### Calculated volume per atom, elastic constant C13 and density of crystals of space group R3m

In this table, 8 crystals of space group R3m appear with their volume per atom, elastic constant C13 and density. None of the numbers were measured. All were calculated with PET-OMat-S in UPET.

| crystal | volume per atom (Å³) | C13 (GPa) | density (g/cm³) |
|---|---|---|---|
| CoNi2Pd2 | 12.822 | 109 | 10.080 |
| MnCo3Ni | 10.844 | 40 | 8.894 |
| Ge3Sn3C2 | 20.456 | 24 | 6.068 |
| Al2CoCu2 | 13.041 | 77 | 6.112 |
| Nb3CN | 12.994 | 184 | 7.789 |
| Zn5Te2S3 | 23.817 | 31 | 4.729 |
| Be4CdTeS4 | 18.007 | 13 | 3.728 |
| ZrHfWMo3 | 18.305 | 145 | 11.209 |

Of all entries, Nb3CN has the highest elastic constant C13 (184 GPa) and Be4CdTeS4 the lowest (13 GPa). Sorting by elastic constant C13 brings out a trend: the density is mostly higher where the elastic constant C13 is higher, even if not in every case. One exception is Nb3CN: its elastic constant C13 is higher than that of CoNi2Pd2 (184 GPa against 109 GPa), yet its density is lower, at 7.789 g/cm³ against 10.080 g/cm³.